Band gaps for crystals that contain zinc

This table holds band gaps of 8 crystals that contain zinc. None of it is measured. I calculated everything with G0W0@PBE in ABINIT 10.8.3. Before computing the values, I relaxed the structures with r2SCAN. The mean atomic mass is not a calculated result. It follows from the formula.

| crystal | structure | band gap (eV) | mean atomic mass (u) |
|---|---|---|---|
| KZnF3 | cubic perovskite | 7.27 | 32.3 |
| ZnO | rock salt | 2.15 | 40.7 |
| ZnS | zinc blende | 3.25 | 48.7 |
| ZnF2 | fluorite | 6.19 | 34.5 |
| ZnF2 | rutile | 6.81 | 34.5 |
| MgZn2O3 | P3m1 | 2.63 | 33.8 |
| ZnTe | zinc blende | 1.92 | 96.5 |
| CaZn2O3 | P3m1 | 2.39 | 36.5 |

The band gap and the mean atomic mass tend to move in opposite directions here. ZnS and CaZn2O3 go against this. ZnS has the larger band gap (3.25 eV against 2.39 eV), yet its mean atomic mass is higher: 48.7 u against 36.5 u. Of all entries, KZnF3 has the largest band gap (7.27 eV) and ZnTe the smallest (1.92 eV). I split the table: 3 crystals contain fluorine, with a mean band gap of 6.76 eV. The rest have a mean of 2.47 eV.